**Crystals of space group Pm: lattice parameter b, lattice parameter a and minimum direct gap**

Below are the lattice parameter b, lattice parameter a and minimum direct gap of 18 crystals of space group Pm. All values were calculated with r2SCAN+D3(BJ) using GPAW 26.7.0.

| crystal | b (Å) | a (Å) | minimum direct gap (eV) |
|---|---|---|---|
| W3MoSeS7 | 3.1857 | 6.495 | 1.696 |
| Mo2SeS3 | 3.2040 | 5.545 | 1.610 |
| W4Se3S5 | 3.2159 | 5.565 | 1.510 |
| Mo2TeSe2S | 3.3220 | 5.743 | 1.079 |
| AlGaIn2N4 | 3.3282 | 5.466 | 1.077 |
| WTeSe | 3.4117 | 5.893 | 1.124 |
| MgSnO2 | 3.4577 | 4.957 | 1.944 |
| ZrPtSe2S2 | 3.6715 | 5.933 | 0.896 |
| ZrSeS2 | 3.6748 | 5.239 | 1.256 |
| Hf2Se3S | 3.7190 | 6.115 | 1.068 |
| Hf2TeSeS2 | 3.7411 | 6.259 | 0.425 |
| Al8Te3Se3S2 | 3.8309 | 6.616 | 1.288 |
| Al2Ga6Te3Se3S2 | 3.8390 | 6.630 | 1.333 |
| Ga8Te3Se3S2 | 3.8432 | 6.632 | 1.111 |
| Ga4Te3Se | 3.9950 | 6.905 | 0.892 |
| GaIn3TeSe3 | 4.0233 | 6.955 | 0.673 |
| Ga2In6Te3Se5 | 4.0525 | 7.037 | 0.588 |
| In8Te3Se3S2 | 4.0930 | 7.062 | 0.702 |

Where the lattice parameter b is larger, the minimum direct gap is usually smaller. Al2Ga6Te3Se3S2 and AlGaIn2N4 go against this. The lattice parameter b of Al2Ga6Te3Se3S2 is larger (3.8390 Å versus 3.3282 Å), but its minimum direct gap, 1.333 eV, is larger than the 1.077 eV of AlGaIn2N4.